Here are 8 films with (010) faces. The ionisation energy, electron affinity, surface energy and minimum direct gap in each row come from r2SCAN calculations run in GPAW.

```
crystal	crystal structure	film	ionisation energy (eV)	electron affinity (eV)	surface energy (J/m²)	minimum direct gap (eV)
ZnBeHgTe3(010)	Cm	4.3 Å	5.57	3.349	0.2	2.219
Al5SbAs3P(010)	Cm	8.1 Å	5.60	4.100	0.8	1.517
GaAlAs2(010)	Cm	8.0 Å	5.65	3.704	0.7	2.080
Zn3SeS2(010)	Imm2	5.8 Å	5.94	3.438	0.6	2.579
Y2Si2O7(010)	P2_1/c	10.8 Å	6.67	1.895	1.2	4.776
YNbO4(010)	Imm2	9.9 Å	6.95	3.067	0.8	3.889
TiO2(010)	Pbcn	11.2 Å	7.43	4.416	1.1	3.017
SiGeO4(010)	Cmmm	9.2 Å	7.87	5.135	1.4	2.749
```

The minimum direct gap ranges from 1.517 eV for Al5SbAs3P(010) up to 4.776 eV for Y2Si2O7(010). Crystals with a higher ionisation energy mostly have a larger minimum direct gap too.

SiGeO4(010) and Y2Si2O7(010) go against this. SiGeO4(010) has the higher ionisation energy, 7.87 eV to 6.67 eV, while its minimum direct gap of 2.749 eV is smaller than the 4.776 eV of Y2Si2O7(010). Averaged over the 4 crystals that contain oxygen, the minimum direct gap is 3.608 eV. Over the remaining ones it is 2.099 eV.